Mean nearest-neighbour distance and density of crystals of space group P3m1

The table below covers 8 crystals of space group P3m1 and gives the mean nearest-neighbour distance and density of each. PET-OMAD-S+D3(BJ) calculations in UPET 0.3.1 supply every value.

| crystal | mean nearest-neighbour distance (Å) | density (g/cm³) |
|---|---|---|
| AlGa3SbP3 | 2.373 | 4.4 |
| YScAlN3 | 2.190 | 5.1 |
| Ga3AlN4 | 1.914 | 5.5 |
| YScGaN3 | 2.219 | 6.0 |
| YScInN3 | 2.289 | 6.5 |
| Mo2TeSe2S | 2.498 | 7.4 |
| W3MoSe6S2 | 2.468 | 9.0 |
| W2TeSe3 | 2.546 | 10.2 |

At 2.546 Å, the mean nearest-neighbour distance of W2TeSe3 is the largest in the table. Ga3AlN4 sits at the other end with 1.914 Å. A higher density generally goes with a larger mean nearest-neighbour distance in this table. Ga3AlN4 and AlGa3SbP3 run against this tendency: Ga3AlN4 has the higher density (5.5 g/cm³ against 4.4 g/cm³), yet its mean nearest-neighbour distance is smaller (1.914 Å against 2.373 Å). The mean nearest-neighbour distance climbs at each step of the series YScAlN3 2.190 Å, YScGaN3 2.219 Å, YScInN3 2.289 Å, in which one element descends its group.